Table of longitudinal speed of sound, elastic constant C11 and minimum optical phonon frequency for crystals that contain phosphorus

Each row is one of 12 crystals that contain phosphorus. The columns give the longitudinal speed of sound, elastic constant C11 and minimum optical phonon frequency. These were calculated in SevenNet with SevenNet-l3i5.

```
crystal     structure  longitudinal speed of sound (km/s)  C11 (GPa)  min. optical phonon at Γ (cm⁻¹)
ZrCuP           P-62m                               5.408        167                             99.1
GaAlP2          P-4m2                               6.505        144                            123.0
TiInP2         P4/mmm                               5.387        140                           −123.0
Al4P3N          P-43m                               7.782        135                            144.4
Al4InP5           R3m                               6.601        132                             53.9
TiAlP2          P-4m2                               6.893        131                            115.4
Li6AsPO8          P23                               6.372        119                             85.6
Ba2Sr2P2O      I4/mmm                               4.168         98                             31.5
CdPbP2          P-4m2                               3.708         84                             53.3
In3AuP2Te2      P-4m2                               3.348         71                             18.3
CdGeAsP           R3m                               3.801         70                             51.3
AlIn3Bi2P2        R3m                               3.147         52                             20.2
```

The minimum optical phonon frequency and the longitudinal speed of sound tend to rise together. A higher minimum optical phonon frequency mostly goes with a higher longitudinal speed of sound. Compare CdPbP2 and TiInP2. CdPbP2 has a higher minimum optical phonon frequency, 53.3 cm⁻¹ against −123.0 cm⁻¹. Yet its longitudinal speed of sound is lower, 3.708 km/s against 5.387 km/s. The largest value of the longitudinal speed of sound is 7.782 km/s, for Al4P3N. The smallest is 3.147 km/s, for AlIn3Bi2P2.

The table lists imaginary phonon frequencies as negative numbers. So a negative value shows that the structure is not stable in this form. Calculations like these cannot tell whether every crystal here can be made. Some are known only on paper.